# Volume per atom and density of crystals that contain germanium from calculation

We calculated the volume per atom and density of 13 crystals that contain germanium with PBEsol, using the unnamed plane-wave code, and collect the results in the table below. The mean atomic mass listed in the table is not a calculated quantity but follows directly from the chemical formula.

```json
[
  {"crystal": "GeSiC2 (P-4m2)", "mean atomic mass (u)": 31.2, "volume per atom (Å³)": 11.09, "density (g/cm³)": 4.670},
  {"crystal": "ZrSi3Ge2C2 (P3m1)", "mean atomic mass (u)": 43.1, "volume per atom (Å³)": 14.91, "density (g/cm³)": 4.798},
  {"crystal": "Co5Si3Ge2 (P4/mmm)", "mean atomic mass (u)": 52.4, "volume per atom (Å³)": 11.05, "density (g/cm³)": 7.879},
  {"crystal": "HfGe2N4 (Cc)", "mean atomic mass (u)": 54.3, "volume per atom (Å³)": 11.69, "density (g/cm³)": 7.705},
  {"crystal": "VCo2Ge2 (I4/mmm)", "mean atomic mass (u)": 62.8, "volume per atom (Å³)": 13.17, "density (g/cm³)": 7.917},
  {"crystal": "Cu2GeSe2S (Cmc2_1)", "mean atomic mass (u)": 65.0, "volume per atom (Å³)": 20.00, "density (g/cm³)": 5.393},
  {"crystal": "CoPd3Si2Ge2 (Pm)", "mean atomic mass (u)": 72.5, "volume per atom (Å³)": 14.33, "density (g/cm³)": 8.393},
  {"crystal": "Si3Ge2Sn3 (R3m)", "mean atomic mass (u)": 73.2, "volume per atom (Å³)": 25.93, "density (g/cm³)": 4.689},
  {"crystal": "Zr4SiGe7 (Cm)", "mean atomic mass (u)": 75.1, "volume per atom (Å³)": 17.56, "density (g/cm³)": 7.102},
  {"crystal": "Sc2GeTe2Se2 (P1)", "mean atomic mass (u)": 82.2, "volume per atom (Å³)": 25.33, "density (g/cm³)": 5.391},
  {"crystal": "Ge3TeSe2 (C2/c)", "mean atomic mass (u)": 83.9, "volume per atom (Å³)": 22.91, "density (g/cm³)": 6.081},
  {"crystal": "GePbAsP (Cm)", "mean atomic mass (u)": 96.4, "volume per atom (Å³)": 21.72, "density (g/cm³)": 7.371},
  {"crystal": "Ge7SnPb6 (C2)", "mean atomic mass (u)": 133.6, "volume per atom (Å³)": 31.17, "density (g/cm³)": 7.117}
]
```

For the majority of entries, a crystal whose mean atomic mass is higher than that of another also has a larger volume per atom. For GePbAsP and Si3Ge2Sn3 the trend is reversed: GePbAsP has the higher mean atomic mass of the two (96.4 u against 73.2 u), while its volume per atom is smaller (21.72 Å³ against 25.93 Å³).

The 3 crystals that contain cobalt have a mean volume per atom of 12.85 Å³, compared with 20.23 Å³ for the remaining crystals. Values of the volume per atom span the interval between 11.05 Å³, found for Co5Si3Ge2, and 31.17 Å³, found for Ge7SnPb6. It should be kept in mind that such calculations do not establish whether every one of these crystals can be synthesised, and several exist only on paper.